Crystals that contain gallium: shear modulus, elastic constant C13, density and elastic constant C33

Values of shear modulus, elastic constant C13, density and elastic constant C33 for 9 crystals that contain gallium are given below. They were calculated with CP2K at the LDA level.

\begin{tabular}{lrrrr}
\hline
crystal & shear modulus (GPa) & C13 (GPa) & density (g/cm³) & C33 (GPa) \\
\hline
Ga7AsP6 (R3m) & 54.79 & 41.1 & 4.43 & 180.31 \\
AlGa3P4 (P-4m2) & 54.38 & 64.4 & 3.78 & 139.72 \\
AlGa2P3 (I-4m2) & 53.70 & 64.5 & 3.62 & 139.10 \\
GaBSb2 (P3m1) & 46.88 & 32.8 & 6.03 & 185.30 \\
AlGa2As3 (P3m1) & 44.90 & 35.5 & 4.87 & 150.47 \\
Al2GaBiAs2 (P3m1) & 34.66 & 31.0 & 5.35 & 126.07 \\
GaIn2As2P (I-4m2) & 34.60 & 51.5 & 5.34 & 99.62 \\
GaInSb2 (P3m1) & 26.55 & 25.2 & 5.77 & 107.01 \\
Ga2TeSe (P3m1) & 18.09 & 12.7 & 5.44 & 30.50 \\
\hline
\end{tabular}

The highest density is found for GaBSb2, with 6.03 g/cm³. The lowest is found for AlGa2P3, with 3.62 g/cm³. In most cases, the crystal with the higher density has the lower elastic constant C13. GaBSb2 and Ga2TeSe go against this tendency. GaBSb2 has the higher density of the two (6.03 g/cm³ against 5.44 g/cm³). Yet its elastic constant C13 is higher: 32.8 GPa against 12.7 GPa. Splitting the table, the 4 crystals that contain phosphorus average 4.29 g/cm³ in density. The others average 5.49 g/cm³. With LDA, volumes tend to be slightly too small. This makes the densities slightly too high.